# Results for crystals of two elements: band gaps

We ran r2SCAN-L calculations in VASP for 14 crystals of two elements, and the table shows the resulting band gaps. The geometries going into these calculations come from a prior relaxation with HSE06+D3. The mean atomic mass column needs no calculation of its own, since the formula fixes it.

```
crystal           band gap (eV)  mean atomic mass (u)
HgO (Pnma)                  1.4                 108.3
Te2C (P4_2/mnm)             1.2                  89.1
GeSe2 (P2_1/c)              1.7                  76.9
Se2C (P4_2/mnm)             2.6                  56.7
GeS2 (P2_1/c)               2.7                  45.6
AsCl3 (R-3)                 4.1                  45.3
SiS2 (CdI2 type)            1.7                  30.7
CS2 (P4_2/mnm)              3.2                  25.4
CF4 (C2/c)                  9.7                  17.6
CO2 (Pnma)                  6.9                  14.7
CO2 (Pa-3)                  7.0                  14.7
CO2 (Cmce)                  6.8                  14.7
CO2 (P4_2/mnm)              6.8                  14.7
CO2 (Pbcn)                  6.8                  14.7
```

At the upper end of the band gap range is CF4, with 9.7 eV. At the lower end is Te2C, with 1.2 eV. The band gap mostly runs against the mean atomic mass: when the mean atomic mass is higher, the band gap is usually smaller.

An example that goes the other way: the mean atomic mass of CF4 (17.6 u) is higher than that of CO2 (Cmce) (14.7 u), and still CF4 has a larger band gap, 9.7 eV compared with 6.8 eV. The mean band gap is 5.7 eV for the 9 crystals that contain carbon and 2.3 eV for all the others.